I calculated the minimum direct gaps of 14 crystals that contain silicon with HSE06 in VASP, and the results are in the table below. The relaxation of the structures was done separately, with PBEsol, before these calculations. I added the mean atomic mass for comparison. It comes from the formula, not from the calculations.

| crystal | structure | minimum direct gap (eV) | mean atomic mass (u) |
|---|---|---|---|
| SiGe3 | Imm2 | 0.7 | 61.5 |
| Si3Sn | Pm | 0.7 | 50.7 |
| SnGeSiC | Pmn2_1 | 0.8 | 57.9 |
| SiSn | P6_3/mmc | 0.9 | 73.4 |
| Si7Ge | Cm | 1.6 | 33.7 |
| Li2HgSiTeSe3 | Cm | 2.0 | 75.9 |
| Si3PbC4 | P3m1 | 2.1 | 42.4 |
| Ti2SiPb3O9 | P4/mmm | 2.3 | 59.3 |
| TiSi2N4 | R3m | 2.9 | 22.9 |
| SnSiO4 | I4_1/amd | 4.1 | 35.1 |
| ScInSiGeO7 | P1 | 5.2 | 33.9 |
| TiSi2O6 | C2 | 6.2 | 22.2 |
| ZrHfSi2O8 | I-4 | 6.4 | 37.8 |
| SiO2 | P3_121 | 8.0 | 20.0 |

On average, the minimum direct gap is 5.4 eV for the 6 crystals that contain oxygen and 1.5 eV for the remaining ones. Looking down the columns, the crystals with the larger minimum direct gap usually have the lower mean atomic mass. Compare Li2HgSiTeSe3 and Si3Sn: the minimum direct gap is larger for Li2HgSiTeSe3 (2.0 eV, against 0.7 eV), but the mean atomic mass is higher (75.9 u, against 50.7 u).